For 12 sheets that contain indium we calculated the energy above the bulk and mean nearest-neighbour distance with PET-OMat-S+D3(BJ) in UPET, and the table collects the results.

```
crystal,form,energy above the bulk (J/m²),mean nearest-neighbour distance (Å)
InCuP2Se6,single layer,0.34,2.31
GaInSeS,4 layers,0.30,2.51
InS,4 layers,0.32,2.54
In6Se5S,single layer,0.31,2.62
GaIn5Te3Se3,single layer,0.30,2.65
GaIn3Te2Se2,single layer,0.29,2.66
In2PBr,single layer,0.21,2.68
InBr3,3 layers,0.19,2.71
In2Sb2Te3S3,single layer,0.34,2.72
InBiSe3,2 layers,0.38,2.77
InTe,single layer,0.31,2.82
InSbTe2S,single layer,0.40,2.84
```

If you look for a relation between the mean nearest-neighbour distance and the energy above the bulk here, you won't find a clear one. Take InTe and InSbTe2S, with mean nearest-neighbour distance values of 2.82 Å and 2.84 Å. Those are nearly the same, but the energy above the bulk comes out as 0.31 J/m² for InTe and 0.40 J/m² for InSbTe2S. Of all the crystals here, InSbTe2S has the largest mean nearest-neighbour distance, at 2.84 Å, and InCuP2Se6 has the smallest, at 2.31 Å.